I calculated the effective electron mass and band gap of 8 crystals of space group I-42m with SCAN in GPAW 26.7.0, and the results are in the table below. These values were computed on structures that had already been relaxed with r2SCAN.

| crystal | electron mass (mₑ) | band gap (eV) |
|---|---|---|
| Mg2AlCuTe4 | 0.17 | 1.8 |
| Mg2AlCuSe4 | 0.18 | 1.9 |
| Li2GaInS4 | 0.25 | 2.5 |
| Mg2AlCuS4 | 0.25 | 2.6 |
| ZrZnCu2Se4 | 0.63 | 1.0 |
| BaSrZr2O6 | 0.70 | 4.1 |
| BaCaZr2O6 | 0.99 | 4.3 |
| TiZnCu2Se4 | 1.17 | 0.6 |

The effective electron mass does not follow the band gap in any obvious pattern here. In the series Mg2AlCuS4 0.25 mₑ, Mg2AlCuSe4 0.18 mₑ, Mg2AlCuTe4 0.17 mₑ, only one element changes, moving down a group of the periodic table, and the effective electron mass falls at every step. Taking the 3 crystals that contain magnesium on their own, their effective electron mass averages 0.20 mₑ, against 0.75 mₑ for the rest. TiZnCu2Se4 has the largest effective electron mass in the table, 1.17 mₑ, and Mg2AlCuTe4 the smallest, 0.17 mₑ.